# Computed density of states near the Fermi level and work function across films with (100) faces

The table below lists the density of states near the Fermi level and work function of 11 films with (100) faces, all calculated with PW91 in VASP. These calculations start from structures that had already been relaxed with PBE.

| crystal | crystal structure | film | DOS within 0.2 eV of the Fermi level (states/eV per atom) | work function (eV) |
|---|---|---|---|---|
| In3Cu5O4(100) | P2 | 9.0 Å | 0.07 | 3.75 |
| HfNbO4(100) | Pmmn | 3.6 Å | 0.22 | 3.50 |
| CaBe2Ge2(100) | P4/nmm | 4.0 Å | 0.50 | 3.83 |
| GaSn(100) | – | 11 Å, Sn at the surface | 0.50 | 4.07 |
| NiPtGe2(100) | Pmn2_1 | 7.3 Å | 0.51 | 4.66 |
| Ga2SnPb(100) | – | 11 Å, Pb at the surface | 0.56 | 3.93 |
| CaNi2As2(100) | I4/mmm | 6.2 Å | 0.57 | 4.06 |
| RuWO4(100) | Cmmm | 10.2 Å | 0.68 | 5.71 |
| YNi2Si2(100) | I4/mmm | 4.0 Å | 0.80 | 4.30 |
| FeCl2(100) | rutile | 14.9 Å | 1.06 | 5.90 |
| Hf4CdPt(100) | – | 12 Å, Hf at the surface | 1.26 | 4.18 |

There is a rough trend that the density of states near the Fermi level is higher where the work function is larger. RuWO4(100) and Hf4CdPt(100) go the other way. Although the work function of RuWO4(100) (5.71 eV) is larger than that of Hf4CdPt(100) (4.18 eV), the density of states near the Fermi level of RuWO4(100) (0.68 states/eV per atom) is lower than that of Hf4CdPt(100) (1.26 states/eV per atom). Averaged over the 3 crystals that contain oxygen, the density of states near the Fermi level is 0.32 states/eV per atom. For the rest it is 0.72 states/eV per atom. In terms of density of states near the Fermi level, In3Cu5O4(100) sits at the low end with 0.07 states/eV per atom and Hf4CdPt(100) at the high end with 1.26 states/eV per atom.